# Calculated degree of spin polarisation near the Fermi level, maximum atomic spin moment and density of states near the Fermi level of crystals of three elements

Here we have calculated the degree of spin polarisation near the Fermi level, maximum atomic spin moment and density of states near the Fermi level for 12 crystals of three elements, using PBEsol as the method and FLEUR MaX-R8.1 as the program, and collected the results in a table. The geometry of each crystal was taken from a previous relaxation, which used PBE as its method. The mean atomic mass in the table is not a result of the calculations. It follows directly from the chemical formula.

```
crystal    structure  mean atomic mass (u)  degree of spin polarisation (%)  max. spin moment of an atom (μB)  DOS within 0.2 eV of the Fermi level (states/eV per atom)
Co6PbSb       P4/mmm                  85.3                            78.38                             1.101                                                        1.7
CoNi2Pd         Cmmm                  70.7                            77.14                             1.907                                                        1.4
Mn6ZnGe       P4/mmm                  58.5                            39.51                             1.979                                                        1.3
VHI         P6_3/mmc                  59.6                           100.00                             2.489                                                        1.2
AlCo2Ni       I4/mmm                  50.9                            68.52                             1.293                                                        1.2
VCr3C4          Pmmm                  31.9                            31.42                             0.903                                                        0.9
CoPdB           Fmmm                  58.7                            50.01                             1.097                                                        0.9
Fe3CoNi2        C2/m                  57.3                            57.04                             2.653                                                        0.9
FeCo2Pd2      I4/mmm                  77.3                            67.26                             2.723                                                        0.9
Fe2Co3Pt3      P-4m2                 109.2                            53.20                             3.013                                                        0.8
Ti3Al3Ru2       Pmm2                  53.3                             2.12                             0.146                                                        0.8
GdYAs2          R-3m                  99.0                            19.51                             6.956                                                        0.1
```

Of all the crystals listed, GdYAs2 has the largest maximum atomic spin moment (6.956 μB) and Ti3Al3Ru2 the smallest (0.146 μB). There is a clear trend between the mean atomic mass and the maximum atomic spin moment. On the whole, the crystals with a higher mean atomic mass also show a larger maximum atomic spin moment. An exception can be found in Co6PbSb and Fe3CoNi2. With 85.3 u, Co6PbSb has a higher mean atomic mass than Fe3CoNi2 with 57.3 u, yet its maximum atomic spin moment (1.101 μB) is smaller than the maximum atomic spin moment of Fe3CoNi2 (2.653 μB).